## Overview of transverse speed of sound and volume per atom in crystals of four elements

The table below lists the transverse speed of sound and volume per atom of 19 crystals of four elements, all calculated with PET-OMAD-S in UPET 0.3.1.

```
crystal              transverse speed of sound (km/s)  volume per atom (Å³)
Y2Sc3InN6 (Cm)                                  4.527                 12.46
Na2LiCo3O6 (C2/m)                               4.327                  8.88
NaLi2Co3O6 (C2/m)                               4.325                  8.45
Zr2WMoN4 (Cm)                                   4.075                 10.94
ZrHf2Ti2N5 (Imm2)                               3.854                 10.68
ZrTi2WN2 (Amm2)                                 3.822                 12.83
Y2AlInN4 (P2/m)                                 3.663                 12.34
TiTaSi2Ge2 (C2)                                 3.656                 14.85
TaNbW2S8 (Pm)                                   3.136                 17.78
Sc4Sb2AsP (P2/m)                                2.926                 21.49
ZrHfSiGe (Pm)                                   2.870                 17.55
SrLi2GeS4 (I-42m)                               2.643                 20.38
Ti2TaNbRu4 (P4/mmm)                             2.603                 14.85
AlGaHgS4 (I-4)                                  2.262                 22.13
Ge6Sn2TeSe7 (Pm)                                1.998                 23.68
MgCd3SeS3 (R3m)                                 1.888                 24.98
MgCd2TeS2 (P3m1)                                1.811                 27.03
MgHg3Te2S2 (P3m1)                               1.413                 29.03
InTlAg2I4 (I422)                                1.063                 31.57
```

There is a general trend in the table for the volume per atom to be smaller where the transverse speed of sound is higher. An example that goes the other way: the transverse speed of sound of Y2Sc3InN6 (4.527 km/s) is higher than that of ZrHf2Ti2N5 (3.854 km/s), and still Y2Sc3InN6 has a larger volume per atom, 12.46 Å³ compared with 10.68 Å³. Sc4Sb2AsP likewise does not follow the tendency when set against Ti2TaNbRu4. With 2.926 km/s, its transverse speed of sound is higher than the 2.603 km/s of Ti2TaNbRu4, while its volume per atom is larger, at 21.49 Å³ compared with 14.85 Å³. The mean transverse speed of sound is 1.704 km/s for the 3 crystals that contain magnesium and 3.234 km/s for all the others. Among the crystals in the table, Y2Sc3InN6 has the highest transverse speed of sound at 4.527 km/s, and InTlAg2I4 has the lowest at 1.063 km/s.